The elastic constant C44 and mean nearest-neighbour distance shown below for 8 crystals that contain manganese were calculated with PET-OMat-S, with every run done in UPET.

| crystal | structure | C44 (GPa) | mean nearest-neighbour distance (Å) |
|---|---|---|---|
| Mn2Re2O7 | Fd-3m | 79.4 | 2.02 |
| MnCo6 | P-3m1 | 88.6 | 2.45 |
| MnFeNi2 | P4mm | 117.0 | 2.48 |
| Mn6PtIrN2 | P4/mmm | 62.6 | 2.10 |
| VMnC | I-4m2 | 73.3 | 1.93 |
| Sc2MnSiN4 | P-6m2 | 102.9 | 2.00 |
| MnCoPb | P6_3/mmc | 21.1 | 2.64 |
| ZrMnO3 | R3c | 67.4 | 2.07 |

Set against the elastic constant C44, the mean nearest-neighbour distance of these crystals shows no evident trend. At the two ends of the elastic constant C44 range stand MnFeNi2, at the top with 117.0 GPa, and MnCoPb, at the bottom with 21.1 GPa.